Listed below are the Debye temperature and Poisson's ratio of 12 crystals that contain magnesium, as calculated with WC in GPAW.

```
crystal,structure,elastic Debye temperature (K),Poisson's ratio
Mg2Ge,antifluorite,440.48,0.1764
Mg2Si,antifluorite,568.83,0.1764
MgTiO3,cubic perovskite,751.49,0.2965
Mg2C,antifluorite,791.27,0.1613
LiMg,CsCl type,435.48,0.2326
MgTe,wurtzite,177.13,0.3639
Mg2Sn,antifluorite,314.35,0.2345
Mg2SeS,P-4m2,281.59,0.3609
MgSe,zinc blende,239.24,0.3605
Mg2Pb,antifluorite,234.47,0.2494
MgS,zinc blende,348.35,0.3601
MgTe,zinc blende,181.07,0.3578
```

- The Poisson's ratio and the Debye temperature tend to move in opposite directions: where the Poisson's ratio is higher, the Debye temperature is usually lower.
- MgTiO3 and LiMg go against this tendency. With a Poisson's ratio of 0.2965, MgTiO3 is above LiMg (0.2326), while the Debye temperature of MgTiO3, 751.49 K, is higher than that of LiMg, 435.48 K.
- Compare Mg2SeS with MgTe (zinc blende) as well: with 0.3609 against 0.3578, Mg2SeS has the higher Poisson's ratio, but with 281.59 K against 181.07 K, its Debye temperature is higher.
- The Poisson's ratio is highest for MgTe (wurtzite) (0.3639) and lowest for Mg2C (0.1613).